For 14 crystals of space group P3m1 that contain selenium we calculated the density, mean nearest-neighbour distance and band gap with PBEsol in Quantum ESPRESSO 7.5, and the results are in the table below. The mean atomic mass is simply derived from the formula, so it does not depend on the calculations.

| crystal | density (g/cm³) | mean atomic mass (u) | mean nearest-neighbour distance (Å) | band gap (eV) |
|---|---|---|---|---|
| CaZnSe2 | 3.925 | 65.85 | 2.530 | 1.282 |
| MgPbSeS | 4.734 | 85.63 | 2.574 | 0.979 |
| MgZn3Se4 | 4.798 | 67.04 | 2.452 | 1.415 |
| Hg8Se3S5 | 7.775 | 125.12 | 2.566 | 0.000 |
| Cd5HgSe2S4 | 5.574 | 87.40 | 2.547 | 0.274 |
| MgZnPbSe3 | 5.244 | 88.97 | 2.579 | 1.070 |
| Cd3HgTe2SeS | 6.163 | 113.01 | 2.648 | 0.000 |
| Mg8Hg4TeSe4S7 | 4.543 | 69.36 | 2.509 | 0.569 |
| Zn2CdSeS2 | 4.853 | 64.38 | 2.382 | 1.130 |
| TiMoSeS | 6.992 | 63.71 | 2.456 | 0.000 |
| CrCoTeSe | 7.442 | 79.38 | 2.569 | 0.000 |
| Hg2TeSe | 7.923 | 151.94 | 2.701 | 0.000 |
| HgPbSeS | 6.938 | 129.71 | 2.666 | 0.432 |
| CrCuTeSe | 7.159 | 80.53 | 2.630 | 0.000 |

On the whole, the density and the band gap move in opposite directions: a higher density tends to come with a smaller band gap. The trend breaks for Zn2CdSeS2 and Mg8Hg4TeSe4S7. Zn2CdSeS2 has a density of 4.853 g/cm³ and Mg8Hg4TeSe4S7 one of 4.543 g/cm³, yet the band gap is 1.130 eV for Zn2CdSeS2 and 0.569 eV for Mg8Hg4TeSe4S7, so larger for Zn2CdSeS2. Looking at the 4 crystals that contain zinc, their density averages 4.705 g/cm³. The other crystals average 6.524 g/cm³. In terms of density, CaZnSe2 sits at the low end with 3.925 g/cm³ and Hg2TeSe at the high end with 7.923 g/cm³.